I calculated the net spin moment per atom and density of states near the Fermi level of 7 films that contain antimony with LDA, using FLEUR MaX-R8.1, and the values are collected below. Before these calculations, the structures were relaxed with PBEsol.

```
crystal          crystal structure                     film  net moment per atom (μB)  DOS within 0.2 eV of the Fermi level (states/eV per atom)
CrPtSbP(10-10)                   –    7 Å, P at the surface                      0.74                                                      0.652
CrPtSbAs(10-10)                  –   7 Å, As at the surface                      0.77                                                      0.562
CrPtBiSb(10-10)                  –   7 Å, Bi at the surface                      0.76                                                      0.559
HoSb(110)                rock salt                    4.3 Å                      1.92                                                      9.089
Mn3BiSb2(10-10)                  –  10 Å, Bi at the surface                      1.43                                                      0.938
MnSb(10-10)                      –  10 Å, Sb at the surface                      1.41                                                      0.994
CrPtSb2(10-10)                   –   7 Å, Sb at the surface                      0.77                                                      0.528
```

As a tendency, I see a larger net spin moment per atom in the crystals whose density of states near the Fermi level is higher. This does not hold for CrPtSbP(10-10) and CrPtSb2(10-10). With 0.652 states/eV per atom against 0.528 states/eV per atom, CrPtSbP(10-10) has the higher density of states near the Fermi level, yet its net spin moment per atom is smaller: 0.74 μB against 0.77 μB.